# Results for silicon-doped crystals that contain arsenic: change in volume per atom and maximum gap near the Fermi level

The table lists change in volume per atom and maximum gap near the Fermi level for 9 silicon-doped crystals that contain arsenic. We compute all values with PBEsol in Quantum ESPRESSO.

```
crystal     crystal structure                                                                defect  change in volume (%)  max. gap near the Fermi level (eV)
GaBAsP                    R3m  Si-doped, −1.2% biaxial strain in the (0001) plane, cell of 28 atoms                  0.09                                 0.5
HfCdAs2O8               I-4m2                                            Si-doped, cell of 36 atoms                 -1.18                                 2.9
B6As                     R-3m                                            Si-doped, cell of 28 atoms                 -0.05                                 2.5
GaInAsP                  Pmm2                                            Si-doped, cell of 32 atoms                  0.40                                 0.3
AlGaAsP                   R3m                                            Si-doped, cell of 28 atoms                 -0.82                                 1.2
AlGa2AsP2                P3m1                                            Si-doped, cell of 24 atoms                 -0.46                                 1.1
MgGeAs2                 I-42d                                            Si-doped, cell of 32 atoms                 -0.66                                 0.8
Al2BAsP2                I-4m2                                            Si-doped, cell of 30 atoms                  2.45                                 0.5
Al5InAs4P2               Pmm2                                            Si-doped, cell of 24 atoms                  1.10                                 0.9
```

We see a general tendency for a larger change in volume per atom to go with a smaller maximum gap near the Fermi level. Not every pair follows the pattern. For Si-doped B6As and Si-doped MgGeAs2, the changes in volume per atom are -0.05 % and -0.66 %, so Si-doped B6As has the larger change in volume per atom, yet the maximum gaps near the Fermi level are 2.5 eV and 0.8 eV, and the maximum gap near the Fermi level of Si-doped B6As is the larger one. The change in volume per atom is largest for Si-doped Al2BAsP2 (2.45 %) and smallest for Si-doped HfCdAs2O8 (-1.18 %).